Below you will find 16 point defects in crystals that contain hafnium, each with its density of states near the Fermi level and defect formation energy as calculated in VASP with r2SCAN.

| crystal | crystal structure | defect | DOS within 0.4 eV of the Fermi level (states/eV per atom) | defect formation energy (eV) |
|---|---|---|---|---|
| ZrHf3Nb4N8 | P-6m2 | Hf-on-Nb antisite (site 2 of 2), cell of 32 atoms | 0.351 | -1.294 |
| HfTi2N3 | P-3m1 | Ti-on-Hf antisite, cell of 24 atoms | 0.384 | -0.030 |
| ZrHfN | Pmn2_1 | Hf-on-Zr antisite, cell of 24 atoms | 0.410 | 0.024 |
| HfTiIr2Si4 | Pm | Si vacancy (site 4 of 4), cell of 31 atoms | 0.483 | 0.035 |
| HfTa2Si6 | C222 | N interstitial, cell of 37 atoms | 0.257 | 0.679 |
| HfTi3N4 | Pm-3m | O interstitial, cell of 33 atoms | 0.403 | 0.924 |
| HfTaCN | R3m | C-on-N antisite, cell of 28 atoms | 0.262 | 1.116 |
| HfTaNbC3 | P3m1 | C vacancy (next to 3 Hf and 3 Ta), cell of 23 atoms | 0.298 | 1.500 |
| Hf3TiN4 | Pm-3m | Ti vacancy, cell of 31 atoms | 0.340 | 1.550 |
| HfZn2 | cubic Laves | Hf-on-Zn antisite, cell of 24 atoms | 0.850 | 1.558 |
| HfTaSi2 | P4/mmm | Si vacancy (next to 4 Hf and 2 Ta), cell of 31 atoms | 0.438 | 1.758 |
| ZrHfTiN3 | P2/m | Ti vacancy (site 1 of 2), cell of 23 atoms | 0.301 | 3.086 |
| Hf2Ti3CN4 | R-3m | N vacancy (next to 6 Ti), cell of 39 atoms | 0.354 | 3.091 |
| Hf8C3N5 | C2/m | Hf vacancy (site 2 of 4), cell of 31 atoms | 0.249 | 5.012 |
| ZrHfC2 | P4/mmm | Zr vacancy, cell of 31 atoms | 0.237 | 9.436 |
| Ba3Sc2HfO9 | P-3m1 | Ba vacancy (site 1 of 2), cell of 29 atoms | 0.938 | 10.337 |

The density of states near the Fermi level ranges from 0.237 states/eV per atom for the Zr vacancy in ZrHfC2 up to 0.938 states/eV per atom for the Ba vacancy in Ba3Sc2HfO9. Knowing the defect formation energy of a crystal here tells you little about its density of states near the Fermi level. Among the 5 crystals that contain carbon, the density of states near the Fermi level averages 0.280 states/eV per atom, while the other crystals average 0.469 states/eV per atom. The Ti vacancy in Hf3TiN4 and the Hf-on-Zn antisite in HfZn2 have nearly the same defect formation energy (1.550 eV and 1.558 eV), but their density of states near the Fermi level differs clearly: 0.340 states/eV per atom against 0.850 states/eV per atom.